**Table of surface energy and mean nearest-neighbour distance for films that contain platinum**

Listed are 9 films that contain platinum with their surface energy and mean nearest-neighbour distance, all calculated with MACE-MPA-0 as implemented in MACE.

\begin{tabular}{lrrrr}
\hline
crystal & crystal structure & film & surface energy (J/m²) & mean nearest-neighbour distance (Å) \\
\hline
VNiPt(110) & Pmmm & 8.5 Å & 1.9 & 2.5401 \\
PdPt(110) & P4/mmm & 17.5 Å & 1.9 & 2.7617 \\
NiPt5SiGe3(010) & Amm2 & 6.9 Å & 1.1 & 2.4096 \\
NiPtSi(110) & half-Heusler & 5.8 Å & 1.5 & 2.3640 \\
PtBiTe(001) & P2\_13 & 6.8 Å & 0.3 & 2.7216 \\
Cu5Pt(010) & Cmmm & 10.8 Å & 1.5 & 2.5891 \\
CoPt(101) & P4/mmm & 6.5 Å & 1.8 & 2.6073 \\
NiCu2Pt(010) & C2/m & 5.3 Å & 1.8 & 2.4949 \\
AlCoAgPt(110) & F-43m & 6.4 Å & 1.2 & 2.5648 \\
\hline
\end{tabular}

No clear link between surface energy and mean nearest-neighbour distance appears among these crystals.